### Calculated volume per atom, shear modulus and elastic constant C12 of crystals that contain lanthanum

In this example we look at 19 crystals that contain lanthanum. For each of them the table gives the volume per atom, shear modulus and elastic constant C12, all calculated with PBEsol using the unnamed plane-wave code.

| crystal | volume per atom (Å³) | shear modulus (GPa) | C12 (GPa) |
|---|---|---|---|
| LaScAlGaO6 (R3) | 10.8 | 90.08 | 145.28 |
| LaTaSi2O8 (I-4m2) | 11.7 | 71.48 | 52.24 |
| La2CoO4 (I4/mmm) | 12.8 | 67.49 | 113.02 |
| La2MgHfO6 (R3) | 12.9 | 58.34 | 143.70 |
| LaIn2N3 (P-3m1) | 14.2 | 63.51 | 110.61 |
| La2ReO5 (P4/n) | 14.3 | 57.35 | 114.59 |
| La2ZrPbO6 (R-3) | 16.1 | 44.56 | 107.99 |
| LaCd2Ru2B (P4/mmm) | 17.9 | 63.52 | 64.27 |
| LaCuAuGe2 (I-4m2) | 19.0 | 42.06 | 54.09 |
| LaLuO3 (P-6m2) | 19.6 | 39.26 | 94.71 |
| LaIrGe (I4_1md) | 22.1 | 22.60 | 70.58 |
| LiLaSi (P6_3/mmc) | 22.4 | 42.61 | 27.79 |
| LaMg7 (P4/mmm) | 24.6 | 23.45 | 8.18 |
| CaLa2Se4 (I-42d) | 25.3 | 35.18 | 29.33 |
| LaAuSb2 (P4/nmm) | 25.3 | 34.07 | 54.38 |
| La3MgO (Pm-3m) | 25.7 | 34.24 | 36.66 |
| LaMg2 (cubic Laves) | 27.3 | 18.53 | 25.81 |
| La6MgAl (P4/mmm) | 30.3 | 21.42 | 28.29 |
| La5Pb3Br (P6_3/mcm) | 31.0 | 31.13 | 41.73 |

If we sort the table by volume per atom, La5Pb3Br comes out on top with 31.0 Å³, and LaScAlGaO6 sits at the bottom with 10.8 Å³. There is a clear inverse trend between the shear modulus and the volume per atom. On the whole, the crystals with a higher shear modulus show a smaller volume per atom. We should not expect the rule to hold for every pair. For La3MgO and LaIrGe, the shear modulus values are 34.24 GPa and 22.60 GPa, so La3MgO has the higher one, but the volume per atom values are 25.7 Å³ and 22.1 Å³, and the volume per atom of La3MgO is larger. Averaged over the 8 crystals that contain oxygen, the volume per atom is 15.5 Å³. For all the other crystals, the average is 23.6 Å³.